Crystals of space group C2/c compared by band gaps

Calculated values only: band gaps of 7 crystals of space group C2/c, obtained with GPAW at the r2SCAN level. All calculations start from structures relaxed with PBEsol. Mean atomic mass follows from the chemical formula alone and is given for comparison.

\begin{tabular}{lrr}
\hline
crystal & mean atomic mass (u) & band gap (eV) \\
\hline
NaSi & 25.54 & 1.5 \\
CO2 & 14.67 & 7.7 \\
KFeSe2 & 63.22 & 1.0 \\
CaSiSnO5 & 33.36 & 4.2 \\
NaVO3 & 24.39 & 3.6 \\
HfSiGe & 93.07 & 0.0 \\
KNaTiO3 & 26.33 & 4.2 \\
\hline
\end{tabular}

At 7.7 eV, the band gap of CO2 is the largest in the set, while HfSiGe sits at the bottom with 0.0 eV. Crystals with a larger band gap mostly have a lower mean atomic mass, though not in every case. CaSiSnO5 and NaSi go against this: CaSiSnO5 has the larger band gap (4.2 eV against 1.5 eV), yet its mean atomic mass is higher, 33.36 u against 25.54 u. Splitting the table, the 4 crystals that contain oxygen give a mean band gap of 4.9 eV, and the remaining ones 0.8 eV.